# Volume per atom and Poisson's ratio of crystals that contain iridium

The table below lists the volume per atom and Poisson's ratio of 10 crystals that contain iridium, calculated with LDA in Quantum ESPRESSO 7.5.

<table>
<tr><th>crystal</th><th>volume per atom (Å³)</th><th>Poisson's ratio</th></tr>
<tr><td>Nb6IrSn (Pm-3)</td><td>17.030</td><td>0.32</td></tr>
<tr><td>LiIn2Ir (Heusler)</td><td>16.119</td><td>0.35</td></tr>
<tr><td>PtIrSi (half-Heusler)</td><td>14.528</td><td>0.33</td></tr>
<tr><td>NbIr3 (Cu3Au type)</td><td>14.373</td><td>0.24</td></tr>
<tr><td>ZrMnIrGe (F-43m)</td><td>14.246</td><td>0.35</td></tr>
<tr><td>HfMnIrGe (F-43m)</td><td>14.099</td><td>0.35</td></tr>
<tr><td>TiIr3 (Cu3Au type)</td><td>13.817</td><td>0.26</td></tr>
<tr><td>RhIr (P4/mmm)</td><td>13.550</td><td>0.25</td></tr>
<tr><td>AlIr (CsCl type)</td><td>13.108</td><td>0.33</td></tr>
<tr><td>TiMnIrGe (F-43m)</td><td>12.793</td><td>0.32</td></tr>
</table>

Although the volume per atom is nearly equal for NbIr3 (14.373 Å³) and ZrMnIrGe (14.246 Å³), their Poisson's ratio differs clearly: 0.24 against 0.35. In this set of crystals, volume per atom and Poisson's ratio do not appear to be related in any clear way. Of the crystals listed, 3 contain germanium. Their mean Poisson's ratio is 0.34, against 0.30 for the remainder.

Not all of these crystals are necessarily accessible in practice. Such calculations cannot show this, and some of the structures are hypothetical.